### Sheets that contain chlorine: band gap and maximum atomic spin moment from calculations

What you see in the table are the band gap and maximum atomic spin moment of 10 sheets that contain chlorine, calculated with HSE06 using VASP. The geometry of each crystal comes from an earlier relaxation with PBEsol.

| crystal | band gap (eV) | max. spin moment of an atom (μB) |
|---|---|---|
| CoCl2 | 3.89 | 2.653 |
| Fe2PCl | 0.00 | 2.961 |
| MnICl | 3.04 | 4.530 |
| CdNi2Cl6 | 4.31 | 1.630 |
| GaFeCl2O2 | 3.28 | 4.120 |
| NiCl2O8 | 5.51 | 1.757 |
| NiBrCl | 3.39 | 1.589 |
| CrGaS2Cl2 | 1.58 | 2.978 |
| CuBrCl | 0.00 | 0.467 |
| MnNi2Cl6 | 3.69 | 4.538 |

If you scan the maximum atomic spin moment column, the top value belongs to MnNi2Cl6 with 4.538 μB and the bottom value to CuBrCl with 0.467 μB. The band gap and the maximum atomic spin moment seem unrelated for these crystals, at least in any way the table makes clear.